We calculated distance to the site's neighbours and change in volume per atom for 11 point defects in crystals that contain antimony with PBE, using the unnamed plane-wave code, and put the results in the table below.

\begin{tabular}{lrrrr}
\hline
crystal & crystal structure & defect & mean distance to neighbours (Å) & change in volume (\%) \\
\hline
Ga6Sb2AsP3 & C2 & In-doped, cell of 36 atoms & 2.666 & 1.2 \\
Al2GaIn3Sb6 & P-4m2 & Sn-doped, cell of 24 atoms & 2.906 & 1.1 \\
Al2Ga4InSb7 & Cm & Ge-doped, cell of 28 atoms & 2.753 & 1.1 \\
NaScBi2Sb2 & Amm2 & 25\% Pb & 3.324 & 0.2 \\
KSbO3 & R-3 & Mo-doped, cell of 40 atoms & 1.982 & -0.2 \\
In7Sb3As4 & C2 & Cd-doped, cell of 28 atoms & 2.724 & -0.3 \\
NiSb3 & Im-3 & 12.5\% Fe & 2.545 & -0.8 \\
InB3Sb2P2 & R3m & Cd-doped, cell of 32 atoms & 2.479 & -0.9 \\
Bi5Sb3 & R3m & 10\% Sn & 2.986 & -1.6 \\
La5Sb3 & P6\_3/mcm & Zr-doped, cell of 32 atoms & 3.267 & -1.8 \\
KBa4Sb3O & Fmmm & Y-doped, cell of 36 atoms & 2.087 & -2.0 \\
\hline
\end{tabular}

Of all the crystals listed, NaScBi2Sb2 with 25% Pb comes out with the largest distance to the site's neighbours, 3.324 Å, while Mo-doped KSbO3 has the smallest, 1.982 Å. Sorting by change in volume per atom doesn't put distance to the site's neighbours in any recognisable order here.